Films with (10-10) faces that contain nitrogen: work function and surface energy

This table gives 15 films with (10-10) faces that contain nitrogen and their work function and surface energy. All values come from PBEsol calculations run in VASP.

| crystal | crystal structure | film | work function (eV) | surface energy (J/m²) |
|---|---|---|---|---|
| Ti2NCl(10-10) | P-3m1 | 7.9 Å | 4.64 | 0.89 |
| Ti2InN3(10-10) | P-3m1 | 10.6 Å | 3.75 | 1.56 |
| MoN(10-10) | NiAs type | 10.0 Å | 4.27 | 1.65 |
| HfTiN2(10-10) | P-3m1 | 5.3 Å | 4.02 | 1.80 |
| TiNbN2(10-10) | P-3m1 | 5.0 Å | 4.11 | 2.00 |
| Zr2AlN(10-10) | P6_3/mmc | 11.2 Å | 3.87 | 2.39 |
| MgGeN2(10-10) | R-3m | 4.3 Å | 4.82 | 2.41 |
| TaW2N3(10-10) | P-62m | 4.3 Å | 4.39 | 2.57 |
| Hf2CN(10-10) | P-3m1 | 11.0 Å | 3.41 | 2.79 |
| Ti2CrN3(10-10) | P-3m1 | 7.7 Å | 3.70 | 2.80 |
| Ti2NbN3(10-10) | P-3m1 | 5.2 Å | 4.13 | 2.80 |
| Zr2HfN3(10-10) | P-3m1 | 5.6 Å | 3.81 | 2.86 |
| ZrHf2CN2(10-10) | P-3m1 | 11.2 Å | 3.79 | 3.10 |
| Ta2NbN3(10-10) | P-62m | 18.0 Å | 4.70 | 3.52 |
| Ta5NbN6(10-10) | P-62m | 9.0 Å | 4.70 | 3.53 |

Of the crystals in the table, Ta5NbN6(10-10) has the highest surface energy, at 3.53 J/m². Ti2NCl(10-10) has the lowest, at 0.89 J/m². These crystals show no clear trend in the work function with the surface energy.